### Computed density, volume per atom and band gap for crystals of space group Pmn2_1 that contain phosphorus

The density, volume per atom and band gap in this table rest on calculations with PBEsol in the unnamed plane-wave code and cover 13 crystals of space group Pmn2_1 that contain phosphorus. The calculations do not produce the mean atomic mass. The formula alone determines it.

```
crystal	density (g/cm³)	volume per atom (Å³)	band gap (eV)	mean atomic mass (u)
Ga3In3Sb2As2P2	5.303	26.327	0.0	84
Ag3PSe4	5.977	23.283	0.3	84
AgBiPCl	6.856	23.206	0.7	96
LiBiPCl	5.122	22.885	0.6	71
Al2AsP	3.071	21.606	1.3	40
Ag3PS4	4.855	20.643	1.0	60
In2PN	5.754	19.812	0.0	69
Li3PS4	1.938	19.279	2.7	23
FePI	6.814	17.360	0.3	71
MnCo2WP2	10.176	11.384	0.0	70
MnCo2MoP2	8.050	11.370	0.0	55
Li3PO4	2.492	9.645	6.0	14
B2PN	3.235	8.547	0.2	17
```

The volume per atom ranges from 8.547 Å³ for B2PN to 26.327 Å³ for Ga3In3Sb2As2P2. In most pairs of crystals, the one with the higher mean atomic mass also has the larger volume per atom. FePI runs against this trend. Its mean atomic mass is higher than that of Al2AsP (71 u against 40 u), yet its volume per atom is smaller (17.360 Å³ against 21.606 Å³). MnCo2WP2 and Ag3PS4 also break the tendency. The mean atomic mass of MnCo2WP2 is higher (70 u against 60 u), but its volume per atom is smaller, at 11.384 Å³ against 20.643 Å³. Among the crystals that contain silver, 3 in number, the volume per atom averages 22.377 Å³. Among the rest it averages 16.822 Å³. Compare In2PN and MnCo2WP2. Their mean atomic masses almost agree, 69 u against 70 u, but their volumes per atom differ clearly, 19.812 Å³ against 11.384 Å³.

Measured band gaps are usually larger than those that PBEsol gives.